## Films with (110) faces compared by work function and density of states near the Fermi level

What this table holds is the work function and density of states near the Fermi level of 6 films with (110) faces. None of it is measured: every value comes from LDA calculations run in SIESTA. The crystal structures were relaxed beforehand with r2SCAN, and these calculations start from those structures.

```
crystal	crystal structure	film	work function (eV)	DOS within 0.2 eV of the Fermi level (states/eV per atom)
NiPdSi2(110)	Pmm2	6.8 Å	4.95	0.33
ZnNi(110)	P4/mmm	5.7 Å	4.57	0.51
TaAlCo2(110)	Heusler	6.2 Å	4.53	0.84
TiRu(110)	CsCl type	8.6 Å	4.48	0.74
NbAlCo2(110)	P4/mmm	7.8 Å	4.39	1.11
ScAg(110)	CsCl type	9.6 Å	3.26	1.10
```

If you run down the column, NiPdSi2(110) has the largest work function at 4.95 eV, and ScAg(110) has the smallest at 3.26 eV. Looking across the table, a larger work function tends to come with a lower density of states near the Fermi level.

Compare TaAlCo2(110) with TiRu(110). The work function is larger for TaAlCo2(110) (4.53 eV against 4.48 eV), but the density of states near the Fermi level of TaAlCo2(110) is higher (0.84 states/eV per atom against 0.74 states/eV per atom). ZnNi(110) and TaAlCo2(110) have nearly the same work function, 4.57 eV and 4.53 eV, yet their densities of states near the Fermi level are clearly apart, at 0.51 states/eV per atom and 0.84 states/eV per atom.